9 crystals that contain chlorine listed. Their minimum direct gap and formation energy were calculated with PBE+D3(BJ), run in VASP 6.6.1.

```
crystal     structure  minimum direct gap (eV)  formation energy (eV/atom)
Au2PH2Cl           Pm                     0.63                       0.080
LaVAs2Cl2          Pm                     0.66                      −0.865
Li3AgAuCl5       Imm2                     1.80                      −1.224
CaMg2Cl6         C2/m                     5.10                      −2.159
Ag2PH2Cl           Pm                     1.03                       0.129
ScVAs2Cl2          Pm                     0.41                      −0.858
ZrHfBr4Cl4         P2                     2.94                      −1.787
GePbCl6          P312                     2.30                      −0.989
Ti3SnN4Cl4       Cmm2                     1.25                      −1.236
```

Minimum direct gap runs from 0.41 eV for ScVAs2Cl2 up to 5.10 eV for CaMg2Cl6. Minimum direct gap and formation energy tend to move in opposite directions here. There are exceptions. Compare Ag2PH2Cl and ScVAs2Cl2. Ag2PH2Cl has the larger minimum direct gap, 1.03 eV against 0.41 eV. But its formation energy is higher, 0.129 eV/atom against −0.858 eV/atom.